## Calculated formation energy and minimum direct gap of crystals that contain scandium

For 13 crystals that contain scandium, we calculated the formation energy and minimum direct gap with HSE06 in VASP, and the results are collected in the table below. Unlike the other columns, the mean atomic mass is obtained from the formula rather than from the calculations.

\begin{tabular}{lrrrr}
\hline
crystal & structure & formation energy (eV/atom) & minimum direct gap (eV) & mean atomic mass (u) \\
\hline
Y2ScAlO6 & C2/m & -3.583 & 5.89 & 34.6 \\
ScTaO4 & P2/c & -3.377 & 5.79 & 48.3 \\
Sc6TeO12 & R-3 & -3.259 & 5.52 & 31.0 \\
ScZrTaO6 & P4\_2nm & -3.439 & 5.09 & 45.9 \\
ScTaPb2O6 & P2\_1/c & -2.453 & 3.66 & 73.6 \\
ScTaPb2O6 & I4/m & -2.450 & 3.50 & 73.6 \\
SrSc2ZrO6 & P4/mmm & -3.013 & 2.74 & 36.5 \\
Sc2AlInN4 & P2/m & -1.226 & 2.71 & 36.0 \\
ScInSe2 & R3m & -1.342 & 1.87 & 79.4 \\
YSc2InN4 & P2/m & -1.437 & 1.86 & 43.7 \\
Y3Sc2InN6 & C2/m & -1.562 & 1.71 & 46.3 \\
LiScRhSb & F-43m & -1.070 & 1.54 & 69.1 \\
Y3Sc2GaN6 & C2/m & -1.563 & 1.51 & 42.5 \\
\hline
\end{tabular}

There is a clear tendency for the minimum direct gap to be smaller in crystals whose formation energy is higher. One departure from this trend involves Sc2AlInN4 and Y3Sc2GaN6: although the formation energy of Sc2AlInN4 is higher (-1.226 eV/atom versus -1.563 eV/atom), its minimum direct gap, 2.71 eV, is larger than that of Y3Sc2GaN6, 1.51 eV. In ScInSe2 and Y3Sc2InN6 we find one more exception: ScInSe2 has the higher formation energy (-1.342 eV/atom vs. -1.562 eV/atom), while its minimum direct gap is larger (1.87 eV vs. 1.71 eV). The 7 crystals that contain oxygen have a mean minimum direct gap of 4.60 eV, compared with 1.87 eV for the rest. The minimum direct gap ranges from 1.51 eV for Y3Sc2GaN6 to 5.89 eV for Y2ScAlO6.